# Debye temperature, elastic constant C12 and longitudinal speed of sound for a set of crystals that contain phosphorus

Calculated Debye temperature, elastic constant C12 and longitudinal speed of sound are given for 8 crystals that contain phosphorus, using LDA as implemented in CP2K 2026.2.

```
crystal    structure  elastic Debye temperature (K)  C12 (GPa)  longitudinal speed of sound (km/s)
BiPTe2S          R3m                          217.6         28                               3.364
In4AsP3        I-42m                          285.2         54                               4.676
GaIn2As2P      I-4m2                          289.1         29                               4.598
AlInP2         P-4m2                          384.6         36                               5.931
Ga2AsP          P3m1                          384.6         51                               5.511
InBP2          P-4m2                          428.5         65                               6.162
Al2AsP           R3m                          457.8         51                               6.735
AlP         wurtzite                          543.6         60                               7.955
```

Debye temperatures range from 217.6 K for BiPTe2S to 543.6 K for AlP. A higher Debye temperature mostly goes with a higher longitudinal speed of sound, though not in every case.

For GaIn2As2P and In4AsP3, the trend is reversed: 289.1 K against 285.2 K in Debye temperature, but 4.598 km/s against 4.676 km/s in longitudinal speed of sound, so the longitudinal speed of sound of GaIn2As2P is lower. Crystals that contain aluminium (3 in total) have a mean Debye temperature of 462.0 K, against 321.0 K for the others.